Vanadium-doped crystals and their calculated gap between filled and empty levels, distance to the site's neighbours and change in volume per atom

The table below collects the gap between filled and empty levels, distance to the site's neighbours and change in volume per atom of 16 vanadium-doped crystals, all of which were calculated at the r2SCAN+D3(BJ) level with the unnamed plane-wave code.

| crystal | crystal structure | defect | gap between filled and empty levels (eV) | mean distance to neighbours (Å) | change in volume (%) |
|---|---|---|---|---|---|
| CdTe | P3_121 | V-doped, cell of 24 atoms | 0.889 | 2.8785 | -3.653 |
| Ba2ZrO4 | I4/mmm | V-doped, cell of 35 atoms | 1.093 | 1.9695 | -2.335 |
| CaTa4O11 | P6_322 | V-doped, cell of 32 atoms | 2.429 | 1.9138 | -1.251 |
| MoS2 | P6_3/mmc | V-doped, cell of 24 atoms | 0.000 | 2.3458 | -1.181 |
| MoSeS | P-6m2 | V-doped, cell of 24 atoms | 0.000 | 2.3640 | -1.067 |
| NbGaO4 | P2/c | V-doped, cell of 48 atoms | 2.768 | 1.9128 | -0.985 |
| WMo3Se3S5 | Pm | V-doped, cell of 24 atoms | 0.000 | 2.3790 | -0.950 |
| W4Te3S5 | Cm | V-doped, cell of 24 atoms | 0.000 | 2.4249 | -0.902 |
| W2Se3S | P3m1 | V-doped, cell of 24 atoms | 0.000 | 2.4252 | -0.757 |
| LiTaO3 | R3c | V-doped, cell of 70 atoms | 3.149 | 1.9154 | -0.690 |
| W3MoS8 | P-6m2 | V-doped, cell of 48 atoms | 0.000 | 2.3442 | -0.671 |
| SiS2 | Ibam | V-doped, cell of 36 atoms | 1.009 | 2.2093 | 0.082 |
| AlP | zinc blende | V-doped, cell of 54 atoms | 1.136 | 2.3767 | 0.146 |
| MgO | rock salt | V-doped, cell of 54 atoms | 2.190 | 2.1305 | 0.357 |
| GaN | zinc blende | V-doped, cell of 32 atoms | 0.589 | 1.9692 | 0.497 |
| AsPO4 | Pnma | V-doped, cell of 48 atoms | 3.553 | 1.7084 | 1.714 |

At one end of the range of distances to the site's neighbours stands V-doped CdTe with 2.8785 Å, at the other V-doped AsPO4 with 1.7084 Å. In most of these crystals a larger distance to the site's neighbours is matched by a smaller gap between filled and empty levels, although this holds as a tendency rather than a rule. One pair that goes against it is V-doped CdTe and V-doped MoS2. Although V-doped CdTe has the larger distance to the site's neighbours, 2.8785 Å compared with 2.3458 Å, its gap between filled and empty levels of 0.889 eV is larger than the 0.000 eV of V-doped MoS2. Averaged over the 6 crystals that contain oxygen, the distance to the site's neighbours is 1.9251 Å, while the other crystals average 2.3717 Å.